# Computed density and mean nearest-neighbour distance for crystals of two elements

Below are 19 crystals of two elements with their density and mean nearest-neighbour distance. The values come from calculations with EAM, run in LAMMPS 22 Jul 2025. Unlike the other values, the mean atomic mass follows directly from the formula.

| crystal | structure | density (g/cm³) | mean nearest-neighbour distance (Å) | mean atomic mass (u) |
|---|---|---|---|---|
| Al7Cu | C2/m | 3.5 | 2.696 | 31.55 |
| Al4Ni | C2/m | 3.8 | 2.573 | 33.32 |
| AlCu | P4/mmm | 5.2 | 2.643 | 45.26 |
| AlCu | Fd-3m | 5.2 | 2.732 | 45.26 |
| Cu4Ag | C2/m | 9.2 | 2.538 | 72.41 |
| Ni5Ag2 | C2/m | 9.2 | 2.522 | 72.74 |
| TiMo2 | P2_1/m | 8.2 | 2.697 | 79.92 |
| NiPd | CsCl type | 10.3 | 2.587 | 82.56 |
| Ta6Co7 | R-3m | 13.7 | 2.555 | 115.25 |
| TaMo3 | Cmmm | 12.1 | 2.734 | 117.20 |
| CuAu | C2/m | 14.8 | 2.701 | 130.26 |
| Ag2Pt | CdI2 type | 14.4 | 2.776 | 136.94 |
| TiW2 | Fmmm | 14.0 | 2.727 | 138.52 |
| PtMo | CsCl type | 15.2 | 2.741 | 145.52 |
| AuPd | P-3m1 | 15.6 | 2.738 | 151.69 |
| Pd2Pt3 | R-3m | 17.9 | 2.746 | 159.62 |
| AuW3 | Fm-3m | 18.3 | 2.804 | 187.12 |
| TaPt5 | C2/m | 20.6 | 2.767 | 192.73 |
| AuPb4 | Ccce | 11.4 | 2.992 | 205.15 |

- The density ranges from 3.5 g/cm³ for Al7Cu to 20.6 g/cm³ for TaPt5.
- A higher density goes with a higher mean atomic mass in most cases here.
- One exception is CuAu against AuPb4. CuAu has the higher density (14.8 g/cm³ against 11.4 g/cm³), but its mean atomic mass is lower: 130.26 u against 205.15 u.
- The volume per atom of AuPb4 is 29.799 Å³. That of CuAu is 14.569 Å³. This difference makes AuPb4 less dense, even with its heavier atoms. Density is mean atomic mass over volume per atom.
- Averaged over the 4 crystals that contain aluminium, the density is 4.4 g/cm³. For the others it is 13.7 g/cm³.